The table lists the minimum direct gap, electron affinity and ionisation energy of 15 films with (11-20) faces, all calculated with LDA in GPAW. The structures we use had previously been relaxed with a different method, PBEsol.

\begin{tabular}{lrrrrr}
\hline
crystal & crystal structure & film & minimum direct gap (eV) & electron affinity (eV) & ionisation energy (eV) \\
\hline
In2SbAs(11-20) & R3m & 6.7 Å & 0.462 & 4.75 & 4.94 \\
Cd2PI(11-20) & R3m & 8.7 Å & 1.294 & 4.22 & 5.51 \\
CsLuS2(11-20) & P6\_3/mmc & 9.9 Å & 1.946 & 2.20 & 4.14 \\
GaInSb2(11-20) & – & 9 Å, Sb at the surface & 1.108 & 3.90 & 4.84 \\
Na4H2ICl(11-20) & – & 7 Å, I at the surface & 3.267 & 2.31 & 5.46 \\
MgZn3Se2S2(11-20) & P3m1 & 9.8 Å & 2.126 & 3.92 & 6.04 \\
TaAgO3(11-20) & R-3c & 8.2 Å & 1.672 & 4.53 & 6.17 \\
KZnP(11-20) & – & 8 Å, K at the surface & 1.230 & 2.73 & 3.96 \\
GeTe(11-20) & R3m & 8.3 Å & 0.756 & 4.10 & 4.72 \\
Zn2SeS(11-20) & R3m & 3.9 Å & 2.527 & 3.61 & 6.14 \\
Al2InAsP2(11-20) & P3m1 & 4.0 Å & 2.122 & 3.80 & 5.77 \\
InAuTe2(11-20) & P3m1 & 4.5 Å & 1.717 & 3.88 & 5.29 \\
CaLiAlF6(11-20) & P312 & 10.0 Å & 6.170 & 2.66 & 8.83 \\
Ga2AsN(11-20) & – & 7 Å, As at the surface & 0.598 & 4.60 & 5.17 \\
GaInAsN(11-20) & P3m1 & 7.5 Å & 0.575 & 4.69 & 5.26 \\
\hline
\end{tabular}

The table shows a tendency for the electron affinity to decrease as the minimum direct gap increases. One exception involves MgZn3Se2S2(11-20) and KZnP(11-20). Although MgZn3Se2S2(11-20) has the larger minimum direct gap, with 2.126 eV against 1.230 eV, its electron affinity of 3.92 eV is larger than that of KZnP(11-20), 2.73 eV. The comparison of TaAgO3(11-20) with GaInSb2(11-20) gives a further counterexample. Here TaAgO3(11-20) has the larger minimum direct gap (1.672 eV against 1.108 eV), and its electron affinity nonetheless is larger (4.53 eV against 3.90 eV). A mean minimum direct gap of 0.760 eV characterizes the 3 crystals that contain gallium, while the remaining crystals average 2.107 eV.